This table holds calculated effective hole mass and band gap for 6 crystals that contain vanadium. I ran the calculations in VASP 6.6.1 at the r2SCAN level. Before the calculations, the crystal structures had been relaxed with PBE. Unlike the other columns, the mean atomic mass comes from the formula, not from the calculations.

```
crystal	mean atomic mass (u)	hole mass (mₑ)	band gap (eV)
VBi2SbO8 (P-1)	59.89	2.4	1.37
Hf2VAlO8 (I-4)	46.91	3.0	1.96
TaNb2VO10 (Pm)	41.26	2.6	1.76
VSnO4 (I4_1md)	38.94	3.1	0.39
TiVO4 (P2_1/m)	27.13	6.0	0.69
Na2VF6 (C2/m)	23.43	7.4	0.71
```

As a rule, the mean atomic mass falls as the effective hole mass rises in this table, though not in every case. One deviation concerns Hf2VAlO8 and TaNb2VO10: with 3.0 mₑ against 2.6 mₑ, Hf2VAlO8 has the larger effective hole mass, yet its mean atomic mass, 46.91 u, is higher than the 41.26 u of TaNb2VO10.